### Calculated elastic constant C33, elastic constant C12 and volume per atom for crystals of space group P4/mmm that contain palladium

For 15 crystals of space group P4/mmm that contain palladium, we calculated the elastic constant C33, elastic constant C12 and volume per atom with PBEsol, using the unnamed plane-wave code, and collect the results here. No calculation is needed for the mean atomic mass, which the formula fixes.

| crystal | C33 (GPa) | C12 (GPa) | mean atomic mass (u) | volume per atom (Å³) |
|---|---|---|---|---|
| FePdPt2 | 307.7 | 210.50 | 138.1 | 14.234 |
| PdRu | 373.5 | 182.84 | 103.7 | 13.904 |
| GaPd5P | 296.3 | 179.44 | 90.4 | 14.465 |
| Pd4SiGe | 214.5 | 175.42 | 87.7 | 15.622 |
| Zn2CuPd | 164.1 | 149.12 | 75.2 | 13.047 |
| Mn4Co3Pd | 286.7 | 145.15 | 62.9 | 11.944 |
| AuPd | 226.0 | 138.82 | 151.7 | 15.716 |
| CuPd2Sn | 219.6 | 134.13 | 98.8 | 15.109 |
| InAuPd2 | 220.3 | 128.38 | 131.2 | 16.241 |
| Pd2SiGe | 124.2 | 128.08 | 78.4 | 14.505 |
| ZnPd | 188.7 | 107.92 | 85.9 | 13.703 |
| NiPdSn4 | 130.8 | 85.17 | 106.7 | 21.075 |
| Y3Zn2Pd | 109.0 | 57.64 | 84.0 | 21.408 |
| In2Pd | 159.1 | 55.19 | 112.0 | 20.772 |
| In4CuPd | 134.0 | 54.50 | 104.9 | 20.924 |

Crystals with a higher elastic constant C33 tend to have a higher elastic constant C12 as well. Despite an elastic constant C33 of 220.3 GPa, higher than the 164.1 GPa of Zn2CuPd, InAuPd2 has an elastic constant C12 of 128.38 GPa, which is lower than the 149.12 GPa of Zn2CuPd. Averaged over the 3 entries that contain indium, the elastic constant C12 is 79.36 GPa. For the rest it is 141.19 GPa.